**Computed formation energy and transverse speed of sound of selected crystals of space group Imm2**

The table below lists the formation energy and transverse speed of sound of 18 crystals of space group Imm2, calculated with PET-MAD-S 1.6+D3(BJ) in UPET.

```
crystal       formation energy (eV/atom)  transverse speed of sound (km/s)
Al2GaIn2Sb5                        -0.20                              2.16
In3SbAsP                           -0.28                              2.14
TaNbN2                             -1.40                              4.45
Ga3SbAsP                           -0.35                              2.79
Al4GaAs5                           -0.57                              3.15
Al2Ga3Sb3As2                       -0.30                              2.61
Ta2Nb4AsP5                         -1.06                              3.47
TaNbBi2                             0.32                              2.31
GaIn4As5                           -0.37                              2.22
Zn5Hg2Te6Se                        -0.48                              1.78
Al3SbAsP                           -0.46                              3.21
Cd2HgTe2Se                         -0.46                              1.30
AlGa2Sb2As                         -0.29                              2.57
BaSrBi                             -0.99                              1.78
Mg4HgTe5                           -0.89                              1.61
AlGaIn6Sb6P2                       -0.22                              2.07
In5As3P2                           -0.36                              2.22
Al4BSb5                            -0.04                              2.77
```

The formation energy and the transverse speed of sound do not appear to be related in any clear way for these crystals. TaNbN2 has the highest transverse speed of sound in the table, at 4.45 km/s, whereas the lowest transverse speed of sound belongs to Cd2HgTe2Se, at 1.30 km/s. Of the crystals in the table, 3 contain niobium. Their mean transverse speed of sound is 3.41 km/s, whereas that of the rest is 2.29 km/s. Bear in mind that these calculations say nothing about whether every crystal here can be synthesised. Some are known only as computed structures.